The densities of states near the Fermi level below are computed values. We got them with PBEsol in VASP 6.6.1, for 11 crystals that contain platinum. The structures weren't relaxed with the same method. That was done beforehand with PBE. The mean atomic mass isn't a calculated result. It follows straight from the formula.

\begin{tabular}{lrr}
\hline
crystal & DOS within 0.2 eV of the Fermi level (states/eV per atom) & mean atomic mass (u) \\
\hline
ZnPtSn8 (C222) & 0.48 & 121 \\
MnFe2Pt3 (P2/m) & 0.67 & 125 \\
HfPtSi2 (Pmn2\_1) & 0.30 & 107 \\
PtRu3Si2Ge2 (Amm2) & 0.45 & 87 \\
Fe3Pt2 (I4/mmm) & 0.85 & 112 \\
TiPtSiGe (Pmn2\_1) & 0.43 & 86 \\
NiPtIr3Si5 (P4mm) & 0.53 & 97 \\
NiPt3Si2Ge2 (Pm) & 0.29 & 106 \\
PtGe (Pnma) & 0.26 & 134 \\
CoNiPdPt (Pmmm) & 1.47 & 105 \\
NiPtSi (half-Heusler) & 0.54 & 94 \\
\hline
\end{tabular}

What about the density of states near the Fermi level and the mean atomic mass? In this table I don't see a clear link between them. For the density of states near the Fermi level, the two ends are CoNiPdPt at 1.47 states/eV per atom and PtGe at 0.26 states/eV per atom. Now group them. Crystals that contain germanium: 4 of them, mean density of states near the Fermi level 0.36 states/eV per atom. All the others: mean density of states near the Fermi level 0.69 states/eV per atom.